Formation energy and density of states near the Fermi level across crystals of three elements, calculated values

This memo covers 9 crystals of three elements. For each one the table gives the formation energy and density of states near the Fermi level, calculated with PBE in VASP 6.6.1.

```
crystal          formation energy (eV/atom)  DOS within 0.2 eV of the Fermi level (states/eV per atom)
AlCuAg (Imm2)                       -0.1044                                                        0.2
Hg2TeSe (Fmmm)                       0.1093                                                        0.5
Cr6FeNi (Pm-3)                       0.0702                                                        1.4
Ti4PtSi3 (Pm)                       -0.7305                                                        0.8
TiVSi4 (Amm2)                       -0.4203                                                        0.5
MgPtAs2 (R3m)                       -0.1109                                                        0.6
CoNi2Pd (F-43m)                      0.1476                                                        1.3
SmGa3Pt (I-4m2)                     -0.6579                                                        1.9
Al2NiRh (P3m1)                      -0.2736                                                        0.6
```

Within this table, the density of states near the Fermi level does not follow the formation energy in either direction. Averaged over the 3 crystals that contain platinum, the formation energy is -0.4998 eV/atom, against -0.0785 eV/atom for the rest.